Crystals of three elements and their calculated elastic constant C12, density and volume per atom

The following table summarises the elastic constant C12, density and volume per atom obtained so far for 12 crystals of three elements. Every value comes from a calculation with HSE12s, run in the unnamed code.

| crystal | C12 (GPa) | density (g/cm³) | volume per atom (Å³) |
|---|---|---|---|
| LiCo2Si (Heusler) | 104 | 6.587 | 9.6 |
| SrIrAs (P6_3/mmc) | 131 | 8.492 | 23.1 |
| HfTaGe (I4/mmm) | 174 | 13.082 | 18.3 |
| LaZnSi (P6_3/mmc) | 39 | 5.663 | 22.7 |
| Al2NiAg (Heusler) | 122 | 6.596 | 13.9 |
| YAgS2 (P-42_1m) | 55 | 4.934 | 21.9 |
| Al3NiAg2 (P4/mmm) | 71 | 6.604 | 14.9 |
| ScAgS2 (P-42_1m) | 46 | 4.634 | 19.4 |
| Al2NiCu (Heusler) | 125 | 5.920 | 12.4 |
| Ti2Pb2O5 (P4/mmm) | 155 | 7.894 | 13.8 |
| Sr2Ti2O5 (P4/mmm) | 135 | 5.068 | 12.8 |
| TaNbGe (I4/mmm) | 194 | 11.184 | 17.1 |

There is a general tendency for the density to be higher where the elastic constant C12 is higher, even if not every crystal follows it. This tendency does not hold everywhere. Sr2Ti2O5 has a higher elastic constant C12 than Al3NiAg2 (135 GPa against 71 GPa), yet its density of 5.068 g/cm³ is lower than the 6.604 g/cm³ of Al3NiAg2.